Calculated values: minimum direct gaps of crystals that contain sulfur

For 19 crystals that contain sulfur, the minimum direct gaps were computed with HSE06+D3(BJ) using VASP, and the results are given in the table. The crystal structures were relaxed beforehand with r2SCAN+D3(BJ). As a quantity determined by the formula, the mean atomic mass is not among the calculated results.

| crystal | structure | minimum direct gap (eV) | mean atomic mass (u) |
|---|---|---|---|
| AsS | C2/c | 2.54 | 53.49 |
| CS2 | Pbcn | 3.86 | 25.38 |
| HfS2 | P2_1/m | 2.18 | 80.87 |
| Sb2S3 | Pnma | 1.98 | 67.94 |
| HfS2 | Fd-3m | 1.34 | 80.87 |
| WMoS4 | Cm | 2.18 | 68.01 |
| SO2 | Aea2 | 4.93 | 21.35 |
| HfS2 | Pa-3 | 1.49 | 80.87 |
| In5BiS9 | Cm | 2.58 | 71.44 |
| As2S3 | Pnma | 1.92 | 49.20 |
| PtSn2Se2S4 | C2/m | 1.91 | 79.85 |
| GeS2 | Ibam | 3.21 | 45.58 |
| SnSeS | P3m1 | 1.68 | 76.58 |
| WS2 | R3m | 2.33 | 82.65 |
| HfSn2Se2S4 | C2/m | 1.39 | 78.01 |
| BS | R-3m | 4.28 | 21.44 |
| GaInS3 | Cmc2_1 | 2.96 | 56.14 |
| MoS2 | P6_3/mmc | 2.10 | 53.36 |
| GeS2 | P3_121 | 3.06 | 45.58 |

A larger minimum direct gap tends to go with a lower mean atomic mass, although the relation is not strict. Against this tendency, the mean atomic mass of In5BiS9 is higher than that of As2S3, 71.44 u as opposed to 49.20 u, even though In5BiS9 has the larger minimum direct gap of the two (2.58 eV as opposed to 1.92 eV).

A further exception is WS2, whose minimum direct gap of 2.33 eV is larger than the 1.68 eV of SnSeS, yet whose mean atomic mass of 82.65 u is higher than that of SnSeS (76.58 u). The largest minimum direct gap belongs to SO2 (4.93 eV), the smallest to HfS2 (Fd-3m) (1.34 eV). Taken as a group, the 4 crystals that contain hafnium average 1.60 eV in minimum direct gap. The others average 2.77 eV. As2S3 and PtSn2Se2S4 have nearly the same minimum direct gap (1.92 eV and 1.91 eV), but their mean atomic mass differs clearly: 49.20 u against 79.85 u.